The following table summarises calculated change in volume per atom and distance to the site's neighbours for 14 silver-doped crystals, obtained with HSE06 in the unnamed plane-wave code.

```
crystal   crystal structure                      defect  change in volume (%)  mean distance to neighbours (Å)
Bi                     R-3m  Ag-doped, cell of 32 atoms                 −2.15                            3.192
Mg4Pd3                  R-3  Ag-doped, cell of 28 atoms                  1.11                            3.003
TiAu                 P4/nmm  Ag-doped, cell of 32 atoms                  0.04                            2.983
Mo                      bcc  Ag-doped, cell of 32 atoms                  0.28                            2.787
V                       bcc  Ag-doped, cell of 54 atoms                  0.63                            2.735
BaSi2                  Pnma  Ag-doped, cell of 24 atoms                 −0.09                            2.688
TiAlCu2             Heusler  Ag-doped, cell of 32 atoms                  1.43                            2.685
CaCuO2               P4/mmm  Ag-doped, cell of 32 atoms                  0.45                            2.619
Ge                  diamond  Ag-doped, cell of 32 atoms                  0.88                            2.507
HfNi2Si2             I4/mmm  Ag-doped, cell of 25 atoms                  2.49                            2.405
WN                  WC type  Ag-doped, cell of 36 atoms                  1.65                            2.351
BiFeO3                  R3c  Ag-doped, cell of 40 atoms                  1.53                            2.149
TiO2               I4_1/amd  Ag-doped, cell of 30 atoms                  1.88                            2.028
ScVO4                I4_1/a  Ag-doped, cell of 24 atoms                  0.67                            1.944
```

Of the crystals listed, Ag-doped HfNi2Si2 has the largest change in volume per atom (2.49 %), while the smallest change in volume per atom belongs to Ag-doped Bi (−2.15 %). In these crystals, a larger distance to the site's neighbours generally goes along with a smaller change in volume per atom. The trend does not hold for every pair. For Ag-doped Mg4Pd3 the distance to the site's neighbours is 3.003 Å, larger than the 2.688 Å of Ag-doped BaSi2, but the change in volume per atom of Ag-doped Mg4Pd3 is 1.11 %, which is larger than the −0.09 % found for Ag-doped BaSi2.